**Computed work function and density of states near the Fermi level, films with (110) faces**

Calculated values of work function and density of states near the Fermi level follow for 15 films with (110) faces. Method: WC. Program: GPAW. Before these calculations, each structure was relaxed using r2SCAN.

```
crystal         crystal structure    film  work function (eV)  DOS within 0.2 eV of the Fermi level (states/eV per atom)
MoAs2(110)                   C2/m   6.1 Å                4.84                                                       0.72
NiSi(110)                    Pmmn   8.8 Å                4.83                                                       0.24
Mo(110)                       bcc   6.6 Å                4.78                                                       1.02
ScAl2GaP4(110)             P4/mmm   5.2 Å                4.74                                                       0.28
FeSi2(110)               fluorite   3.8 Å                4.74                                                       0.50
SnAs(110)               rock salt  16.2 Å                4.59                                                       0.43
TiFe(110)               CsCl type  16.5 Å                4.49                                                       0.57
MnRhSb(110)          half-Heusler   6.4 Å                4.44                                                       0.86
TiNbCu2(110)                 P4mm   8.8 Å                4.39                                                       0.94
Ti2AlCu(110)                 Pmmm   9.2 Å                4.34                                                       1.13
LiPd2Ge(110)              Heusler   6.4 Å                4.07                                                       0.45
LiCdPtSn(110)               F-43m   9.2 Å                4.00                                                       0.33
Li2GaAu(110)                F-43m   6.5 Å                3.69                                                       0.36
YAg(110)                CsCl type  15.2 Å                3.37                                                       0.82
CaHg(110)               CsCl type  15.8 Å                3.22                                                       0.66
```

There is no clear relation between the density of states near the Fermi level and the work function in this table. Of the crystals listed, Ti2AlCu(110) has the highest density of states near the Fermi level (1.13 states/eV per atom). The lowest belongs to NiSi(110) (0.24 states/eV per atom).